For 6 crystals of space group R-3m, the table lists shortest interatomic distance and density. These are calculated values, obtained with PBE+D3(BJ) in the unnamed plane-wave code. The mean atomic mass follows from the formula alone and needs no calculation of this kind.

\begin{tabular}{lrrr}
\hline
crystal & shortest distance (Å) & mean atomic mass (u) & density (g/cm³) \\
\hline
Bi & 3.093 & 208.98 & 10.0 \\
Bi4Te3 & 3.063 & 174.10 & 8.5 \\
Sb & 2.934 & 121.76 & 6.8 \\
SnSb2Te4 & 3.008 & 124.66 & 6.6 \\
GeSb2Te4 & 2.965 & 118.08 & 6.6 \\
As & 2.535 & 74.92 & 6.0 \\
\hline
\end{tabular}

If you compare two crystals, the one with the higher density usually has the higher mean atomic mass as well. Sb has a higher density than SnSb2Te4 (6.8 g/cm³ against 6.6 g/cm³), but its mean atomic mass, 121.76 u, is lower than that of SnSb2Te4, 124.66 u. SnSb2Te4 is the less dense of the two even though its atoms are heavier. The reason is that they take up more room, 31.4 Å³ per atom against 29.8 Å³ for Sb. Of all the crystals here, Bi has the highest density (10.0 g/cm³) and As the lowest (6.0 g/cm³).